**Density and mean nearest-neighbour distance across crystals of space group P6_3/mmc**

The table below collects the density and mean nearest-neighbour distance for 13 crystals of space group P6_3/mmc, computed with PBEsol in Quantum ESPRESSO 7.5. Unlike the other columns, the mean atomic mass follows from the formula alone.

| crystal | density (g/cm³) | mean atomic mass (u) | mean nearest-neighbour distance (Å) |
|---|---|---|---|
| CaCN2 | 2.33 | 20.0 | 1.537 |
| KCuO | 4.29 | 39.5 | 2.329 |
| KAgO | 4.88 | 54.3 | 2.520 |
| MnBe2 | 4.95 | 24.3 | 2.143 |
| Zr2AlC | 5.41 | 55.4 | 2.466 |
| Zr4Al3C6 | 5.46 | 39.8 | 2.161 |
| KAuO | 7.22 | 84.0 | 2.544 |
| AgSnB | 7.54 | 79.1 | 2.487 |
| ZrNi2Sb | 8.84 | 82.6 | 2.579 |
| NbMn2 | 8.84 | 67.6 | 2.479 |
| IrRuGe | 14.56 | 122.0 | 2.525 |
| Pt2Ge | 16.81 | 154.3 | 2.564 |
| Pt | 21.58 | 195.1 | 2.748 |

Broadly, crystals with a larger mean nearest-neighbour distance also have a higher mean atomic mass, though not every pair follows this. Take KAgO and NbMn2, though. The mean nearest-neighbour distance of KAgO is larger, 2.520 Å to 2.479 Å, but its mean atomic mass, at 54.3 u, is lower than the 67.6 u of NbMn2. Look at this series, where one element moves down its group and nothing else changes: KCuO 2.329 Å, KAgO 2.520 Å, KAuO 2.544 Å. The mean nearest-neighbour distance goes up every time. In mean nearest-neighbour distance, KAuO and Pt2Ge are almost level, 2.544 Å against 2.564 Å. In mean atomic mass they are clearly apart, 84.0 u against 154.3 u. Of all the crystals here, Pt gives the largest mean nearest-neighbour distance, 2.748 Å, and CaCN2 the smallest mean nearest-neighbour distance, 1.537 Å.